## Results of a calculation of density and volume per atom for crystals that contain vanadium

For this numerical experiment the density and volume per atom of 10 crystals that contain vanadium were calculated with AM05, using VASP, and the results are collected in the following table. No calculation was needed for the mean atomic mass, which is obtained directly from the chemical formula.

```
crystal	mean atomic mass (u)	density (g/cm³)	volume per atom (Å³)
VO2 (fluorite)	27.65	5.317	8.6
HfV2C3 (P-3m1)	52.73	8.903	9.8
V6FeNi (Pm-3)	52.52	7.176	12.2
V6CoNi (Pm-3)	52.91	7.227	12.2
TiVSi4 (F222)	35.19	4.493	13.0
V2MoO8 (Cmm2)	29.62	3.741	13.1
VNiSi (half-Heusler)	45.91	5.761	13.2
TaVO5 (I4mm)	44.56	4.337	17.1
NaVS2 (P-3m1)	34.51	3.237	17.7
Ta3VS10 (Amm2)	65.31	3.931	27.6
```

- The volume per atom of Ta3VS10, 27.6 Å³, is the largest in the set, whereas that of VO2, 8.6 Å³, is the smallest.
- On the whole, the density is lower where the volume per atom is larger, even if not every pair of crystals follows this pattern.
- An exception to the trend appears when V6CoNi is compared with VO2. The volume per atom of V6CoNi, 12.2 Å³, is larger than that of VO2, 8.6 Å³, and still its density is higher, 7.227 g/cm³ against 5.317 g/cm³.
- The higher density of V6CoNi compared with VO2 comes despite its larger volume per atom. It follows from the mean atomic mass, which is 52.91 u for V6CoNi and only 27.65 u for VO2, and since density is mass over volume per atom, this is the whole explanation.